Calculations with PET-OMat-S in UPET give the density, Young's modulus, maximum zone-centre phonon frequency without LO shift and bulk modulus of the 12 crystals that contain gadolinium shown in the table.

| crystal | structure | density (g/cm³) | Young's modulus (GPa) | max. phonon at Γ, no LO shift (cm⁻¹) | bulk modulus (GPa) |
|---|---|---|---|---|---|
| GdInN2 | R-3m | 8.738 | 165.7 | 500.91 | 138.77 |
| GdCoAgB2 | I-4m2 | 8.818 | 170.5 | 632.19 | 144.61 |
| Gd2Fe3Ru3Si4 | P2/m | 8.117 | 200.5 | 441.67 | 148.34 |
| GdY | R-3m | 6.265 | 40.9 | 96.21 | 33.52 |
| LaGdH6 | R-3m | 6.300 | 91.7 | 1117.64 | 76.47 |
| Gd2AgGe2 | P4/mbm | 8.360 | 96.2 | 218.17 | 69.11 |
| GdCo2GeSn | I4mm | 8.596 | 126.6 | 282.51 | 96.57 |
| LiGd2ZnIn2 | P-6m2 | 7.131 | 66.2 | 374.10 | 45.47 |
| GdZn2AgPt2 | Imm2 | 12.377 | 120.7 | 254.83 | 112.82 |
| GdMgFe4 | F-43m | 7.457 | 111.8 | 252.36 | 57.77 |
| Li2GdIn | Heusler | 5.735 | 74.4 | 335.35 | 40.58 |
| GdGa2Fe | Cmmm | 7.619 | 97.3 | 293.29 | 72.68 |

Density and Young's modulus tend to rise together, a higher density mostly going with a higher Young's modulus. The tendency does not hold for GdZn2AgPt2 and Gd2Fe3Ru3Si4: the density of GdZn2AgPt2 is higher (12.377 g/cm³ against 8.117 g/cm³), while its Young's modulus is lower (120.7 GPa against 200.5 GPa). GdZn2AgPt2 has the highest density in the table, at 12.377 g/cm³, and Li2GdIn the lowest, at 5.735 g/cm³.